Computed degree of spin polarisation near the Fermi level and maximum atomic spin moment for crystals that contain manganese

For 12 crystals that contain manganese, the degree of spin polarisation near the Fermi level and maximum atomic spin moment given below were calculated at the WC level using Quantum ESPRESSO. Prior to these calculations, all structures were relaxed using PBEsol. The mean atomic mass column follows from the formulas and is not an outcome of the calculations.

| crystal | structure | mean atomic mass (u) | degree of spin polarisation (%) | max. spin moment of an atom (μB) |
|---|---|---|---|---|
| Ti3MnS6 | R-3 | 39.09 | 23 | 2.8 |
| MnP | Pnma | 42.96 | 32 | 1.3 |
| MnCuP | P-62m | 49.82 | 36 | 1.6 |
| MnNi3 | Cu3Au type | 57.75 | 8 | 3.0 |
| MnFeCoNi5 | Pmm2 | 57.90 | 21 | 3.0 |
| MnAlBi2O6 | R3 | 59.59 | 100 | 3.2 |
| MnFeCoPd | P4mm | 69.03 | 24 | 2.7 |
| Mn2CdCo | F-43m | 70.30 | 16 | 3.3 |
| MnNi2Sb | Heusler | 73.52 | 11 | 3.5 |
| MnTe | wurtzite | 91.27 | 71 | 4.3 |
| SrMnAuAs2 | I-4m2 | 97.87 | 54 | 3.6 |
| BaCaMn2Bi4 | P4mm | 140.40 | 15 | 3.7 |

In terms of maximum atomic spin moment, MnTe (4.3 μB) and MnP (1.3 μB) mark the two ends of the range. A larger maximum atomic spin moment is, for the most part, accompanied by a higher mean atomic mass. MnNi3 and MnFeCoPd run against this tendency. The maximum atomic spin moment of MnNi3 is larger (3.0 μB against 2.7 μB), yet its mean atomic mass is lower (57.75 u against 69.03 u).

Whether all of these crystals can be made is not addressed by calculations of this type, and some of them are purely hypothetical.